Computed elastic constant C12, shear modulus, density and lattice parameter a for crystals of the CsCl type

For 10 crystals of the CsCl type, the table gives the elastic constant C12, shear modulus, density and lattice parameter a obtained from CHGNet 0.3.0 calculations in the chgnet package.

```
crystal  C12 (GPa)  shear modulus (GPa)  density (g/cm³)   a (Å)
AlCo           143                 55.6             6.14  2.8542
CoGe           230                 25.0             8.94  2.9020
AlIr           195                 58.8            13.26  3.0165
ZnAg            83                  4.4             8.91  3.1843
ZnAu           102                  3.2            13.37  3.1943
ScRu           155                 22.2             7.32  3.2109
ZrV            124                 24.7             6.41  3.3275
ScAg            62                  5.5             6.21  3.4437
LuZn            54                 12.7             9.29  3.5019
YMg             45                  8.9             3.42  3.8029
```

Among these crystals, AlIr has the highest shear modulus, at 58.8 GPa, while ZnAu has the lowest, at 3.2 GPa. The elastic constant C12 and the shear modulus tend to rise together: crystals with a higher elastic constant C12 mostly show a higher shear modulus.

Compare ZnAu and LuZn. Although the elastic constant C12 of ZnAu is higher (102 GPa against 54 GPa), its shear modulus (3.2 GPa) is lower than the 12.7 GPa of LuZn. The 3 crystals that contain zinc have a mean shear modulus of 6.8 GPa, the others one of 28.7 GPa.